Below are band gaps of 12 crystals that contain gallium. They come from PBE0 calculations run in VASP 6.6.1. All structures come from an earlier relaxation with PBEsol. Unlike the other columns, the mean atomic mass follows from the formula and was not calculated.

```
crystal             band gap (eV)  mean atomic mass (u)
ZnGa2S4 (I-4)                 4.2                    48
GaN (wurtzite)                3.9                    42
GaSb (wurtzite)               1.4                    96
Ga5InAs4P2 (Pm)               2.1                    69
Ga2InAs3 (Imm2)               1.6                    80
Ga3As2N (Cmc2_1)              2.3                    62
Ga5Sb2As3 (Cm)                1.5                    82
Y2AlGaN4 (I-4)                4.5                    41
AgGaS2 (I-42d)                2.7                    60
Ba2VGaO6 (Fm-3m)              3.6                    49
YScGaN3 (Cm)                  3.5                    41
Cs2GaCuCl6 (P-3m1)            3.5                    61
```

The largest band gap belongs to Y2AlGaN4. The smallest belongs to GaSb. On the whole, the band gap drops as the mean atomic mass rises. One exception involves ZnGa2S4 and YScGaN3. Of the two, ZnGa2S4 has the higher mean atomic mass, 48 u to 41 u. Its band gap, at 4.2 eV, is larger than the 3.5 eV of YScGaN3. For the 4 crystals that contain arsenic, the mean band gap is 1.9 eV. For the rest it is 3.4 eV.